For 7 crystals with the half-Heusler structure, we calculated the lattice parameter a and bulk modulus with HSE06 in the unnamed plane-wave code, and the results are collected in the table below.

| crystal | a (Å) | bulk modulus (GPa) |
|---|---|---|
| InAuSn | 6.6466 | 69.3 |
| InNiSn | 6.1596 | 93.7 |
| CoPtSi | 5.4432 | 224.2 |
| PtRhSi | 5.5981 | 238.0 |
| TiNiGe | 5.6040 | 164.3 |
| PdPtSi | 5.6746 | 202.7 |
| InCuSn | 6.3930 | 64.3 |

The bulk modulus ranges from 64.3 GPa for InCuSn to 238.0 GPa for PtRhSi. With few exceptions, the bulk modulus is lower where the lattice parameter a is larger. One departure from this trend involves InAuSn and InCuSn: although the lattice parameter a of InAuSn is larger (6.6466 Å versus 6.3930 Å), its bulk modulus, 69.3 GPa, is higher than that of InCuSn, 64.3 GPa.